## Crystals that contain aluminium: band gaps

For 11 crystals that contain aluminium, the table gives band gaps. The values come from r2SCAN0 calculations that I run in VASP 6.6.1. The geometries are those relaxed with HSE06, a separate step with another method. Unlike the other columns, the mean atomic mass follows directly from the formula.

<table>
<tr><th>crystal</th><th>structure</th><th>band gap (eV)</th><th>mean atomic mass (u)</th></tr>
<tr><td>AlWO4</td><td>C2/m</td><td>3.31</td><td>45.8</td></tr>
<tr><td>LaAlO3</td><td>R-3c</td><td>6.63</td><td>42.8</td></tr>
<tr><td>AlGaAu2Se4</td><td>I-4</td><td>1.56</td><td>100.8</td></tr>
<tr><td>LuAl2BiO6</td><td>P4/mmm</td><td>5.43</td><td>53.4</td></tr>
<tr><td>AlGaCu2Se4</td><td>I-4</td><td>2.68</td><td>67.5</td></tr>
<tr><td>LuYAl2O6</td><td>P4/mmm</td><td>5.65</td><td>41.4</td></tr>
<tr><td>ZnAl4As4Se</td><td>R3m</td><td>3.04</td><td>55.2</td></tr>
<tr><td>AlAgSe2</td><td>I-42d</td><td>3.28</td><td>73.2</td></tr>
<tr><td>AlGaTeS2</td><td>P4_3</td><td>4.17</td><td>57.7</td></tr>
<tr><td>LaLuAl2O6</td><td>P4/mmm</td><td>5.84</td><td>46.4</td></tr>
<tr><td>Zn2AlCuTe4</td><td>Aem2</td><td>2.76</td><td>91.5</td></tr>
</table>

Of all the crystals here, LaAlO3 comes out with the largest band gap (6.63 eV), while AlGaAu2Se4 has the smallest (1.56 eV). Crystals with a larger band gap mostly have a lower mean atomic mass, though not without exception. Against this tendency, LuAl2BiO6 has a larger band gap than AlWO4 (5.43 eV against 3.31 eV) and yet a higher mean atomic mass (53.4 u against 45.8 u).